## Surface energy, ionisation energy, minimum direct gap and electron affinity across a set of films that contain carbon

GPAW was used with PBE to calculate surface energy, ionisation energy, minimum direct gap and electron affinity. The calculations cover 13 films that contain carbon. The table below gives the results.

<table>
<tr><th>crystal</th><th>crystal structure</th><th>film</th><th>surface energy (J/m²)</th><th>ionisation energy (eV)</th><th>minimum direct gap (eV)</th><th>electron affinity (eV)</th></tr>
<tr><td>Si5SnC6(10-10)</td><td>P31m</td><td>4.8 Å</td><td>2.54</td><td>5.35</td><td>0.60</td><td>5.1</td></tr>
<tr><td>Si2PbC3(100)</td><td>Imm2</td><td>6.5 Å</td><td>1.99</td><td>5.06</td><td>0.58</td><td>4.7</td></tr>
<tr><td>SiC2(11-20)</td><td>P3m1</td><td>5.9 Å</td><td>1.30</td><td>5.07</td><td>0.52</td><td>4.7</td></tr>
<tr><td>SiC(11-20)</td><td>P-6m2</td><td>6.2 Å</td><td>1.75</td><td>5.14</td><td>0.90</td><td>4.4</td></tr>
<tr><td>TiSiC2(10-10)</td><td>P6_3mc</td><td>11.2 Å</td><td>1.88</td><td>4.82</td><td>0.57</td><td>4.3</td></tr>
<tr><td>MgSnTeC(11-20)</td><td>R3m</td><td>5.8 Å</td><td>0.12</td><td>4.49</td><td>0.59</td><td>4.2</td></tr>
<tr><td>HfTi2Si3C6(010)</td><td>Cm</td><td>9.7 Å</td><td>1.76</td><td>4.29</td><td>0.84</td><td>3.6</td></tr>
<tr><td>ZrCdSeC(11-20)</td><td>P3m1</td><td>4.0 Å</td><td>0.54</td><td>4.14</td><td>1.16</td><td>3.0</td></tr>
<tr><td>SrC2(110)</td><td>I4/mmm</td><td>14.6 Å</td><td>0.34</td><td>4.62</td><td>1.97</td><td>2.9</td></tr>
<tr><td>HfSiC2(11-20)</td><td>P6_3mc</td><td>8.3 Å</td><td>1.22</td><td>3.81</td><td>1.13</td><td>2.7</td></tr>
<tr><td>Sc2SeC(11-20)</td><td>R-3m</td><td>3.5 Å</td><td>1.04</td><td>4.22</td><td>1.65</td><td>2.7</td></tr>
<tr><td>CaC2(001)</td><td>Cmcm</td><td>9.5 Å</td><td>0.90</td><td>2.17</td><td>0.78</td><td>2.0</td></tr>
<tr><td>Rb2PtC2(11-20)</td><td>P-3m1</td><td>11.0 Å</td><td>0.29</td><td>2.03</td><td>0.87</td><td>1.3</td></tr>
</table>

The surface energy is highest for Si5SnC6(10-10) (2.54 J/m²) and lowest for MgSnTeC(11-20) (0.12 J/m²). Crystals with a higher surface energy mostly have a larger electron affinity as well. Compare HfSiC2(11-20) with MgSnTeC(11-20). The surface energy is 1.22 J/m² for HfSiC2(11-20) and 0.12 J/m² for MgSnTeC(11-20), so it is higher for HfSiC2(11-20). The electron affinity is 2.7 eV for HfSiC2(11-20) and 4.2 eV for MgSnTeC(11-20), which is smaller for HfSiC2(11-20). Consider the 7 crystals that contain silicon. Their surface energy averages 1.78 J/m². The remaining crystals average 0.54 J/m².